# Density and volume per atom of crystals that contain germanium

Here are 13 crystals that contain germanium. The columns show density and volume per atom. These are calculated values. The method is PBE, and the program is CP2K 2026.2. One column is not computed: the mean atomic mass. It is taken from the formula.

<table>
<tr><th>crystal</th><th>density (g/cm³)</th><th>mean atomic mass (u)</th><th>volume per atom (Å³)</th></tr>
<tr><td>V2GeSnH2 (Pmm2)</td><td>6.835</td><td>49.2</td><td>11.954</td></tr>
<tr><td>Ge2Bi2Te5 (Cm)</td><td>6.460</td><td>133.5</td><td>34.305</td></tr>
<tr><td>Nb2GeSn (P3m1)</td><td>7.396</td><td>94.3</td><td>21.170</td></tr>
<tr><td>CoNi3Si2Ge2 (Pm)</td><td>7.025</td><td>54.6</td><td>12.895</td></tr>
<tr><td>Ni3PtGe4 (P4/mmm)</td><td>9.712</td><td>82.7</td><td>14.141</td></tr>
<tr><td>Ca2MgGe2Pb (P-4m2)</td><td>4.331</td><td>76.2</td><td>29.196</td></tr>
<tr><td>Ge3N4 (I-43d)</td><td>5.547</td><td>39.1</td><td>11.715</td></tr>
<tr><td>Co2PtGe6 (Immm)</td><td>8.336</td><td>83.2</td><td>16.572</td></tr>
<tr><td>PtGe (zinc blende)</td><td>9.905</td><td>133.9</td><td>22.442</td></tr>
<tr><td>SiGeO4 (P2_12_12)</td><td>5.215</td><td>27.5</td><td>8.741</td></tr>
<tr><td>Si2GeCO8 (P3)</td><td>2.654</td><td>22.4</td><td>14.016</td></tr>
<tr><td>NbSi3Ge3C (R3m)</td><td>4.499</td><td>50.9</td><td>18.780</td></tr>
<tr><td>IrMoSiGe (Pmm2)</td><td>11.242</td><td>97.2</td><td>14.360</td></tr>
</table>

Compare the mean atomic mass with the volume per atom. Crystals with a higher mean atomic mass mostly have a larger volume per atom too. This is a tendency, not a rule. IrMoSiGe and Ca2MgGe2Pb break this trend. IrMoSiGe has the higher mean atomic mass of the two, 97.2 u against 76.2 u. Yet its volume per atom is smaller: 14.360 Å³ against 29.196 Å³. Among these crystals, Ge2Bi2Te5 has the largest volume per atom. SiGeO4 has the smallest one. A similar mean atomic mass does not mean a similar volume per atom. Ge2Bi2Te5 has 133.5 u and PtGe has 133.9 u. Yet their volume per atom values are 34.305 Å³ and 22.442 Å³. 5 of the crystals contain silicon. Their mean volume per atom is 13.758 Å³. For the others it is 20.187 Å³.